# Electron affinity, mean nearest-neighbour distance and band gap of films that contain phosphorus

This table collects calculated values for 9 films that contain phosphorus. The properties shown are electron affinity, mean nearest-neighbour distance and band gap, and every value comes from PBE calculations in VASP 6.6.1.

| crystal | crystal structure | film | electron affinity (eV) | mean nearest-neighbour distance (Å) | band gap (eV) |
|---|---|---|---|---|---|
| GaIn2P3(100) | I-4m2 | 8.2 Å | 3.96 | 2.4659 | 1.240 |
| AlGa3InP5(100) | – | 9 Å, In at the surface | 3.23 | 2.4049 | 1.259 |
| Ga5SbAs2P2(11-20) | R3m | 4.1 Å | 3.74 | 2.3877 | 1.536 |
| AlGa4P5(100) | – | 9 Å, Ga at the surface | 3.42 | 2.3830 | 1.212 |
| Al5AsP4(11-20) | R3m | 7.8 Å | 4.32 | 2.3580 | 1.334 |
| Al2GaP3(11-20) | P3m1 | 5.8 Å | 5.07 | 2.3549 | 0.517 |
| Al2GaP2N(100) | I-4m2 | 7.3 Å | 4.13 | 2.1107 | 0.849 |
| InBP2(11-20) | R3m | 3.7 Å | 4.18 | 2.0496 | 1.185 |
| BP(11-20) | wurtzite | 11.2 Å | 4.51 | 1.9256 | 0.917 |

Comparing any two crystals in the table, the one with the larger mean nearest-neighbour distance will usually have the smaller electron affinity. This is a general pattern rather than a rule without exceptions. One exception is given by GaIn2P3(100) and AlGa4P5(100), with values of mean nearest-neighbour distance of 2.4659 Å and 2.3830 Å and values of electron affinity of 3.96 eV and 3.42 eV. Here the crystal with the larger mean nearest-neighbour distance, GaIn2P3(100), has the larger electron affinity. We find another exception in Al5AsP4(11-20) and Al2GaP2N(100). Although the mean nearest-neighbour distance is larger for Al5AsP4(11-20) (2.3580 Å) than for Al2GaP2N(100) (2.1107 Å), the electron affinity of Al5AsP4(11-20), 4.32 eV, is larger than that of Al2GaP2N(100), which is 4.13 eV. Among these crystals, the mean nearest-neighbour distance is largest for GaIn2P3(100), where it reaches 2.4659 Å. It is smallest for BP(11-20), at 1.9256 Å.